Lattice parameter c, volume per atom and density of crystals of space group I-4m2 that contain arsenic: calculated values

The following table holds the lattice parameter c, volume per atom and density of 10 crystals of space group I-4m2 that contain arsenic. The values come from calculations in GPAW with PW91.

```json
[
  {"crystal": "Al3As2P", "c (Å)": 16.950, "volume per atom (Å³)": 22.578, "density (g/cm³)": 3.209},
  {"crystal": "Al2InSb2As", "c (Å)": 18.509, "volume per atom (Å³)": 29.431, "density (g/cm³)": 4.582},
  {"crystal": "In3SbAs2", "c (Å)": 18.881, "volume per atom (Å³)": 31.450, "density (g/cm³)": 5.421},
  {"crystal": "Al3As2N", "c (Å)": 15.424, "volume per atom (Å³)": 18.167, "density (g/cm³)": 3.729},
  {"crystal": "Al2GaSb2As", "c (Å)": 18.062, "volume per atom (Å³)": 27.621, "density (g/cm³)": 4.430},
  {"crystal": "Al3SbAs2", "c (Å)": 17.654, "volume per atom (Å³)": 25.545, "density (g/cm³)": 3.820},
  {"crystal": "Ga3SbAs2", "c (Å)": 17.703, "volume per atom (Å³)": 25.819, "density (g/cm³)": 5.153},
  {"crystal": "Ga3As2P", "c (Å)": 17.026, "volume per atom (Å³)": 22.973, "density (g/cm³)": 4.698},
  {"crystal": "AlIn2As3", "c (Å)": 18.049, "volume per atom (Å³)": 27.233, "density (g/cm³)": 4.892},
  {"crystal": "In3As2P", "c (Å)": 18.244, "volume per atom (Å³)": 28.259, "density (g/cm³)": 5.144}
]
```

Ranking the crystals by lattice parameter c gives the same sequence as ranking them by volume per atom, with no exception. Of all entries, In3SbAs2 has the largest lattice parameter c (18.881 Å) and Al3As2N the smallest lattice parameter c (15.424 Å).